Table of effective hole mass, formation energy and volume per atom for crystals that contain germanium

For 10 crystals that contain germanium, the effective hole mass, formation energy and volume per atom given here were calculated with PBEsol, using VASP. The mean atomic mass follows from the formula, so it is not a calculated result.

```
crystal       structure  hole mass (mₑ)  formation energy (eV/atom)  volume per atom (Å³)  mean atomic mass (u)
Li2CdGeO4          C2/m           1.481                       -1.73                 10.26                 32.86
HfSiGeSnO8         Cmm2           1.524                       -2.39                 10.44                 43.83
GeO2           I4_1/amd           2.303                       -1.72                 10.51                 34.88
SrSiGePbO6         Pmmm           0.621                       -2.17                 10.58                 49.15
GeSn3O8            Cmmm           1.419                       -1.75                 11.49                 46.40
Hf2GeSnO8          Pmmn           1.694                       -2.64                 11.61                 56.36
Zr2HfSi2GeN8         Cm           0.968                       -1.03                 11.72                 42.99
Si5Ge2              R3m           0.185                        0.01                 20.75                 40.81
SiGe           wurtzite           0.171                        0.03                 21.21                 50.36
GePb2Te3           P3m1           0.159                       -0.26                 30.87                144.97
```

SiGe shows the highest formation energy in the table (0.03 eV/atom), while the lowest belongs to Hf2GeSnO8 (-2.64 eV/atom). Crystals with a larger effective hole mass mostly have a lower formation energy. For GeO2 (effective hole mass 2.303 mₑ, formation energy -1.72 eV/atom) and SrSiGePbO6 (effective hole mass 0.621 mₑ, formation energy -2.17 eV/atom), the tendency fails: the larger effective hole mass belongs to GeO2, yet its formation energy is higher. Among the 6 crystals that contain oxygen, the formation energy averages -2.07 eV/atom, while the others average -0.31 eV/atom.